SevenNet calculations with SevenNet-0 provided the mean nearest-neighbour distance and density of the 12 crystals of space group Cmcm in the table. Values of the mean atomic mass were not calculated but follow from the composition stated in the formula.

| crystal | mean atomic mass (u) | mean nearest-neighbour distance (Å) | density (g/cm³) |
|---|---|---|---|
| SrSi | 57.9 | 2.87 | 3.445 |
| Pt | 195.1 | 2.81 | 20.584 |
| Fe2PdPt | 103.3 | 2.66 | 12.420 |
| HfNi | 118.6 | 2.64 | 12.116 |
| MoSiGe | 65.6 | 2.62 | 7.469 |
| HfSi2 | 78.2 | 2.57 | 7.914 |
| Si | 28.1 | 2.35 | 2.118 |
| BaFe2S3 | 57.5 | 2.35 | 4.745 |
| K2PbO3 | 55.6 | 2.30 | 4.671 |
| YRe2SiC | 100.3 | 2.21 | 10.570 |
| LiTaO3 | 47.2 | 1.92 | 5.364 |
| NaH2ClO | 15.3 | 1.51 | 1.756 |

Of the crystals listed, Pt has the highest density (20.584 g/cm³) and NaH2ClO the lowest (1.756 g/cm³). The table shows a tendency for the density to rise with the mean atomic mass. SrSi and LiTaO3 are one exception. SrSi has the higher mean atomic mass of the two, 57.9 u compared with 47.2 u, while its density, 3.445 g/cm³, is lower than that of LiTaO3, 5.364 g/cm³. The lower density of SrSi relative to LiTaO3, despite its heavier atoms, follows from its volume per atom: 27.9 Å³ for SrSi compared with 14.6 Å³ for LiTaO3. The 3 crystals in the table that contain oxygen differ in mean density from the others: 3.930 g/cm³ compared with 9.042 g/cm³.